Comparison of point defects in crystals that contain titanium by defect formation energy and maximum shift of a host atom

All values below come from PET-OMat-S calculations in UPET and give the defect formation energy and maximum shift of a host atom of 11 point defects in crystals that contain titanium.

```
crystal,crystal structure,defect,defect formation energy (eV),max. shift of a host atom (Å)
Ti4CN3,R-3m,"Ti vacancy (next to 3 C and 3 N), cell of 31 atoms",5.221,0.086
ZrTiN,Pmn2_1,"Ti vacancy, cell of 23 atoms",3.470,0.176
Ti2CoNi3Si6,Amm2,"Ni vacancy (site 1 of 2), cell of 23 atoms",2.084,0.346
TiAl5CoMo,P4/mmm,"Al vacancy (next to 8 Al and 4 Mo), cell of 31 atoms",1.990,0.097
TiNiCu,I4mm,"Ni vacancy, cell of 26 atoms",1.896,0.026
Ti5Si3,P6_3/mcm,"Ti vacancy (8-fold site), cell of 31 atoms",1.504,0.120
HfTiO4,Pmc2_1,"Ti-on-Hf antisite, cell of 24 atoms",1.178,0.249
Na2Ti2Sb2O,I4/mmm,"Na-on-Ti antisite, cell of 35 atoms",1.121,0.153
Ti3TaSi3Ge,Pmm2,"Ta-on-Ge antisite, cell of 32 atoms",0.508,0.215
HfTi3O8,Cmmm,"Hf-on-Ti antisite (site 1 of 2), cell of 24 atoms",-1.432,0.102
HfTi2CN2,P3m1,"N-on-C antisite, cell of 24 atoms",-1.720,0.025
```

In this set, maximum shifts of a host atom do not follow defect formation energies in any clear way. The defects are neutral. Their energies refer to atoms exchanged with the pure elements.